The 12 crystals of space group P-6 that contain carbon below are listed with their elastic constant C12 and lattice parameter a, computed by PET-OMat-S in UPET 0.3.1.

| crystal | C12 (GPa) | a (Å) |
|---|---|---|
| TaCrC2 | 275.0 | 5.0979 |
| TaRuCN | 269.2 | 5.1866 |
| TaWCN | 253.9 | 5.2418 |
| TaNb2Cr3C6 | 239.6 | 5.1151 |
| Ta3V2CrC6 | 238.8 | 5.1294 |
| TaVCN | 227.4 | 5.1176 |
| Ta2VC3 | 223.2 | 5.1948 |
| TaNbCN | 201.0 | 5.2985 |
| NbVC2 | 197.6 | 5.1644 |
| Ta2NbC3 | 194.5 | 5.3484 |
| TaNbC2 | 192.4 | 5.3514 |
| NbAlC2 | 155.1 | 5.2480 |

No crystal in the table exceeds TaNbC2 in lattice parameter a (5.3514 Å), and none falls below TaCrC2 (5.0979 Å). The table shows a broad inverse relation between lattice parameter a and elastic constant C12: a larger lattice parameter a usually accompanies a lower elastic constant C12. The trend does not hold for TaRuCN relative to TaVCN: lattice parameter a 5.1866 Å against 5.1176 Å, elastic constant C12 269.2 GPa against 227.4 GPa. The crystal with the larger lattice parameter a thus has the higher elastic constant C12. Averaged over the 3 crystals that contain chromium, the lattice parameter a is 5.1141 Å. The average over the others is 5.2391 Å. TaWCN (lattice parameter a 5.2418 Å) and NbAlC2 (lattice parameter a 5.2480 Å) are nearly equal in lattice parameter a but not in elastic constant C12, which is 253.9 GPa for TaWCN and 155.1 GPa for NbAlC2.

These results do not establish that every crystal listed can be made. Some of the crystals exist only on paper.